The table below lists the mean nearest-neighbour distance, effective hole mass and formation energy of 14 crystals that contain barium, all calculated with PBEsol in the unnamed plane-wave code.

```json
[
  {"crystal": "BaSrO4 (Cmmm)", "mean nearest-neighbour distance (Å)": 1.85, "hole mass (mₑ)": 2.5, "formation energy (eV/atom)": -1.9524},
  {"crystal": "Ba2SrS3 (Immm)", "mean nearest-neighbour distance (Å)": 3.07, "hole mass (mₑ)": 0.5, "formation energy (eV/atom)": -2.1626},
  {"crystal": "BaCaZr2O6 (Pm)", "mean nearest-neighbour distance (Å)": 2.14, "hole mass (mₑ)": 1.6, "formation energy (eV/atom)": -3.3099},
  {"crystal": "Ba3Lu2O6 (I4/mmm)", "mean nearest-neighbour distance (Å)": 2.25, "hole mass (mₑ)": 1.7, "formation energy (eV/atom)": -3.0729},
  {"crystal": "Ba3In2O6 (I4/mmm)", "mean nearest-neighbour distance (Å)": 2.24, "hole mass (mₑ)": 0.9, "formation energy (eV/atom)": -2.2297},
  {"crystal": "BaSr5O6 (P-62m)", "mean nearest-neighbour distance (Å)": 2.52, "hole mass (mₑ)": 0.8, "formation energy (eV/atom)": -2.6965},
  {"crystal": "Ba3Sr2Ta2Nb2O15 (P3m1)", "mean nearest-neighbour distance (Å)": 2.07, "hole mass (mₑ)": 1.5, "formation energy (eV/atom)": -3.0629},
  {"crystal": "BaSr3O8 (Immm)", "mean nearest-neighbour distance (Å)": 1.84, "hole mass (mₑ)": 2.5, "formation energy (eV/atom)": -1.9631},
  {"crystal": "Ba2HfSe4 (I4/mmm)", "mean nearest-neighbour distance (Å)": 2.75, "hole mass (mₑ)": 0.7, "formation energy (eV/atom)": -1.7552},
  {"crystal": "BaSrCa2Sb2O (Imm2)", "mean nearest-neighbour distance (Å)": 2.77, "hole mass (mₑ)": 0.2, "formation energy (eV/atom)": -1.6369},
  {"crystal": "BaHfAl2O6 (R32)", "mean nearest-neighbour distance (Å)": 1.99, "hole mass (mₑ)": 1.0, "formation energy (eV/atom)": -2.9648},
  {"crystal": "Ba2TiPbO6 (P4/mmm)", "mean nearest-neighbour distance (Å)": 2.17, "hole mass (mₑ)": 1.2, "formation energy (eV/atom)": -2.4563},
  {"crystal": "BaCl2 (P-62m)", "mean nearest-neighbour distance (Å)": 3.11, "hole mass (mₑ)": 1.1, "formation energy (eV/atom)": -2.6476},
  {"crystal": "PaBa2LaO6 (Fm-3m)", "mean nearest-neighbour distance (Å)": 2.38, "hole mass (mₑ)": 0.8, "formation energy (eV/atom)": -3.2645}
]
```

On the whole, the effective hole mass is smaller where the mean nearest-neighbour distance is larger, although the trend is not strict. Among the departures from this tendency is Ba3Lu2O6. Its mean nearest-neighbour distance of 2.25 Å exceeds the 1.99 Å of BaHfAl2O6, whereas its effective hole mass (1.7 mₑ) is larger than the 1.0 mₑ found for BaHfAl2O6.